Calculated values, PET-OMAD-S in UPET: Debye temperature, bulk modulus, Young's modulus and Poisson's ratio for 12 crystals that contain titanium, one row per crystal.

\begin{tabular}{lrrrrr}
\hline
crystal & structure & elastic Debye temperature (K) & bulk modulus (GPa) & Young's modulus (GPa) & Poisson's ratio \\
\hline
TiAlWSn3 & Cc & 292 & 104.50 & 125.9 & 0.299 \\
ZrTiCu2 & Amm2 & 255 & 122.88 & 71.2 & 0.404 \\
Ti7TaSi8 & Pmmm & 422 & 136.48 & 135.0 & 0.335 \\
MgTiAlInN4 & P3m1 & 552 & 168.87 & 177.5 & 0.325 \\
Hf3Ti3Mo2N4 & C2 & 414 & 186.09 & 219.2 & 0.304 \\
TiSi2C3 & I-4m2 & 700 & 192.71 & 202.3 & 0.325 \\
Hf2TiCN2 & Imm2 & 572 & 238.57 & 406.5 & 0.216 \\
TiTa2B6 & R-3m & 737 & 252.42 & 501.4 & 0.169 \\
ZrTiVN3 & P-3m1 & 690 & 262.52 & 333.8 & 0.288 \\
ZrTiNbN3 & P3m1 & 646 & 264.52 & 337.2 & 0.288 \\
Ti2Ta2VC5 & R-3m & 655 & 273.31 & 426.8 & 0.240 \\
ZrTiW2C4 & C2/m & 609 & 283.72 & 441.0 & 0.241 \\
\hline
\end{tabular}

ZrTiCu2 has the highest Poisson's ratio in the table (0.404), and TiTa2B6 has the lowest Poisson's ratio (0.169). I see a tendency for the Young's modulus to be lower where the Poisson's ratio is higher. TiSi2C3 and TiAlWSn3 do not fit the trend: Poisson's ratio 0.325 against 0.299, yet Young's modulus 202.3 GPa against 125.9 GPa, so the Young's modulus of TiSi2C3 is higher.